### Computed values of distance to the site's neighbours, change in volume per atom and substitution energy across point defects in crystals that contain silver

This section reports calculated distance to the site's neighbours, change in volume per atom and substitution energy for 6 point defects in crystals that contain silver. All values were obtained with PBEsol as implemented in CP2K 2026.2.

| crystal | crystal structure | defect | mean distance to neighbours (Å) | change in volume (%) | substitution energy (eV) |
|---|---|---|---|---|---|
| CdAg2SnSe2S2 | Fmm2 | Br-doped, cell of 32 atoms | 2.878 | 2.21 | 0.041 |
| AgSnSe2 | R-3m | Sb-doped, cell of 28 atoms | 2.896 | 0.26 | 0.427 |
| Ag | fcc | Au-doped, cell of 27 atoms | 2.874 | -0.01 | -0.197 |
| InAgSe2 | I-42d | Hg-doped, cell of 40 atoms | 2.664 | -0.20 | 1.288 |
| ScZrAgSe4 | Imma | Al-doped, cell of 28 atoms | 2.592 | -0.93 | 2.505 |
| VAg3Te4 | P-43m | Se-doped, cell of 32 atoms | 2.526 | -1.01 | -0.422 |

Crystals with a larger change in volume per atom tend to have a larger distance to the site's neighbours as well, although the relation is not strict. One departure from the trend concerns Br-doped CdAg2SnSe2S2 and Sb-doped AgSnSe2. With a change in volume per atom of 2.21 %, Br-doped CdAg2SnSe2S2 lies above Sb-doped AgSnSe2 at 0.26 %, but its distance to the site's neighbours, 2.878 Å, is smaller than that of Sb-doped AgSnSe2, 2.896 Å. Of the crystals in the table, Br-doped CdAg2SnSe2S2 has the largest change in volume per atom at 2.21 %, and Se-doped VAg3Te4 the smallest at -1.01 %.

All defects are treated as neutral, and their energies refer to atoms exchanged with the pure elements.